**The volume per atom and formation energy of crystals of space group C2/m that contain iridium from calculations**

The table lists the volume per atom and formation energy of 7 crystals of space group C2/m that contain iridium. We calculate all values with PBEsol in GPAW 26.7.0.

| crystal | volume per atom (Å³) | formation energy (eV/atom) |
|---|---|---|
| Au3Pd2Ir | 15.8 | 0.1429 |
| Pd2RhIr | 14.2 | 0.0976 |
| IrSe2 | 19.0 | -0.3522 |
| Co5NiIr2 | 11.5 | 0.0420 |
| TiIr3O8 | 10.5 | -1.4051 |
| IrTe2 | 23.4 | -0.3156 |
| Al3Ir | 14.5 | -0.4566 |

At 0.1429 eV/atom, the formation energy of Au3Pd2Ir is the highest formation energy in the table. The lowest formation energy belongs to TiIr3O8, with -1.4051 eV/atom. The volume per atom does not follow the formation energy in any clear way here.